The table collects PBE+D3(BJ) results from VASP for the formation energy, density and mean nearest-neighbour distance of 17 crystals of space group Cm. We take the mean atomic mass from the formula, so it does not depend on the calculations.

```
crystal        formation energy (eV/atom)  mean atomic mass (u)  density (g/cm³)  mean nearest-neighbour distance (Å)
VWMo2TeO7                           -1.69                    56             7.01                                 2.06
MgSn5O6                             -1.52                    59             5.73                                 2.13
ZrHf3Te4SeS3                        -1.20                   109             7.04                                 2.66
Ta3MoS8                             -1.13                    75             6.77                                 2.44
Nb3SeS5                             -1.12                    58             5.05                                 2.48
TaW3S8                              -1.00                    82             7.80                                 2.41
W3MoS8                              -0.96                    75             7.22                                 2.40
Mo4Se3S5                            -0.88                    65             5.95                                 2.43
TaW3TeS7                            -0.88                    90             8.08                                 2.44
W2SeS3                              -0.85                    90             8.34                                 2.43
Nb2PtSn2S10                         -0.69                    63             4.95                                 2.43
In4TeSeS2                           -0.46                    91             5.13                                 2.60
VAlAs2I2                            -0.27                    80             5.13                                 2.56
FeSbS4                              -0.25                    51             4.45                                 2.45
BiSb3Te2Se2S2                       -0.24                   105             6.22                                 2.81
GaB3SbN3                            -0.11                    33             4.47                                 1.61
Ag2PS4N                              0.17                    49             4.34                                 2.03
```

The data show a broad trend in which the mean atomic mass is higher where the density is higher. VWMo2TeO7 departs from this trend: its density is higher than that of In4TeSeS2 (7.01 g/cm³ against 5.13 g/cm³), yet its mean atomic mass is lower (56 u against 91 u).

Compared with VWMo2TeO7, In4TeSeS2 has heavier atoms but also more room per atom (29.55 Å³ against 13.15 Å³). Because density is the mean atomic mass divided by the volume per atom, the larger volume makes In4TeSeS2 the less dense of the two. Another exception involves TaW3S8 and BiSb3Te2Se2S2. The density of TaW3S8 is higher, at 7.80 g/cm³ compared with 6.22 g/cm³, but its mean atomic mass of 82 u is lower than the 105 u of BiSb3Te2Se2S2. TaW3S8 has the lighter atoms, yet BiSb3Te2Se2S2 has the lower density. This follows from the volumes per atom, 28.09 Å³ for BiSb3Te2Se2S2 and 17.55 Å³ for TaW3S8: dividing mass by volume per atom gives the lower density for BiSb3Te2Se2S2. The mean atomic mass separates VWMo2TeO7 (56 u) clearly from ZrHf3Te4SeS3 (109 u), even though their values of density are nearly equal at 7.01 g/cm³ and 7.04 g/cm³. Separating the 5 crystals that contain tungsten from the rest gives mean values of density of 7.69 g/cm³ and 5.44 g/cm³, respectively.

These calculations do not establish that every crystal listed can be synthesised. Some are known only as theoretical structures.